### Calculation results for crystals of space group P-43m, effective electron mass and longitudinal speed of sound

Below are 6 crystals of space group P-43m. For each, the effective electron mass and longitudinal speed of sound were calculated. The calculations used PBE+D3(BJ) in SIESTA 5.4.2.

```
crystal    electron mass (mₑ)  longitudinal speed of sound (km/s)
Zn3CdO4                 0.094                               5.710
Mg3Ag2Se4               0.101                               3.527
Cd4S3O                  0.078                               4.008
Mg3Ag2Te4               0.105                               3.337
CaZn3O4                 0.253                               5.278
Mg3Ag2S4                0.154                               4.482
```

Zn3CdO4 has the highest longitudinal speed of sound in the table, at 5.710 km/s. Mg3Ag2Te4 has the lowest, at 3.337 km/s. Knowing the longitudinal speed of sound of a crystal in this table says little about its effective electron mass. The crystals that contain oxygen number 3. They have a mean longitudinal speed of sound of 4.999 km/s. For the rest it is 3.782 km/s.